**Crystals that contain oxygen and their calculated bulk modulus, density and formation energy**

We calculate the bulk modulus, density and formation energy of 6 crystals that contain oxygen with PBE, using VASP 6.6.1, and collect the values in the table below.

\begin{tabular}{lrrr}
\hline
crystal & bulk modulus (GPa) & density (g/cm³) & formation energy (eV/atom) \\
\hline
Pr2TiAlO6 (R-3) & 153 & 6.5 & -3.2456 \\
ZrHfGe2O8 (I-4m2) & 194 & 6.2 & -2.5379 \\
HfWO4 (Cmmm) & 234 & 9.7 & -2.5122 \\
BaSrCuO3 (C2/m) & 87 & 5.7 & -2.0054 \\
GaAgO2 (P3m1) & 88 & 6.2 & -0.9377 \\
InCu3O2 (R-3m) & 47 & 5.6 & -0.4610 \\
\hline
\end{tabular}

Where the density is higher, the bulk modulus is mostly higher too. The tendency does not hold for Pr2TiAlO6 and ZrHfGe2O8. With 6.5 g/cm³ against 6.2 g/cm³, Pr2TiAlO6 has the higher density, yet its bulk modulus is lower: 153 GPa against 194 GPa. The density is highest for HfWO4, at 9.7 g/cm³, and lowest for InCu3O2, at 5.6 g/cm³.

The densities here come from PBE, which usually gives slightly large volumes and therefore slightly low densities.